Crystals that contain hafnium: elastic constant C44, elastic constant C12 and maximum zone-centre phonon frequency without LO shift

For 7 crystals that contain hafnium, the elastic constant C44, elastic constant C12 and maximum zone-centre phonon frequency without LO shift were calculated with rev-vdW-DF2, using CP2K. The results are given in the following table.

```
crystal                    C44 (GPa)  C12 (GPa)  max. phonon at Γ, no LO shift (cm⁻¹)
Hf3TiTe8 (R-3m)                    6      18.83                                   210
HfSeS (P-3m1)                     11      25.87                                   314
CaHfAs2 (R-3m)                    63      35.70                                   220
SrHfO3 (cubic perovskite)         90      76.69                                   558
HfRu (CsCl type)                  82     110.12                                   161
HfTaGe2 (P4/mmm)                  31     148.16                                   249
HfNbCN (P4/mmm)                  146     233.93                                   577
```

A higher elastic constant C12 mostly goes together with a higher elastic constant C44 in this table. One departure from this concerns HfTaGe2 and SrHfO3. Although the elastic constant C12 of HfTaGe2 is higher, at 148.16 GPa against 76.69 GPa, its elastic constant C44 is lower, at 31 GPa against 90 GPa. The highest elastic constant C12 in the table is that of HfNbCN, at 233.93 GPa, and the lowest is that of Hf3TiTe8, at 18.83 GPa.